Calculated values of minimum direct gap, elastic constant C33, elastic constant C13 and bulk modulus are given for 8 crystals that contain aluminium. The calculations used AM05 in VASP 6.6.1.

```
crystal     structure  minimum direct gap (eV)  C33 (GPa)  C13 (GPa)  bulk modulus (GPa)
AlF3             R-3c                     7.79      159.8       14.8                28.0
AlN          wurtzite                     4.18      353.4      107.7               201.8
AlCl3            R-3c                     3.36      102.1       24.6                36.1
Mg2AlCuSe4      I-42m                     1.43       76.9       47.6                56.1
Al3SbAs2        I-4m2                     1.15       94.4       47.1                63.4
AlSb         wurtzite                     0.98      108.1       25.7                52.2
AlGa2As3        I-4m2                     0.86      107.5       48.5                68.2
AlGa2Sb3        I-4m2                     0.37       79.9       35.9                50.4
```

Values of bulk modulus range from 28.0 GPa for AlF3 to 201.8 GPa for AlN. On the whole, the elastic constant C13 rises with the bulk modulus. For Al3SbAs2 and Mg2AlCuSe4 the order is different: Al3SbAs2 has the higher bulk modulus (63.4 GPa versus 56.1 GPa), while its elastic constant C13 (47.1 GPa) is lower than that of Mg2AlCuSe4 (47.6 GPa).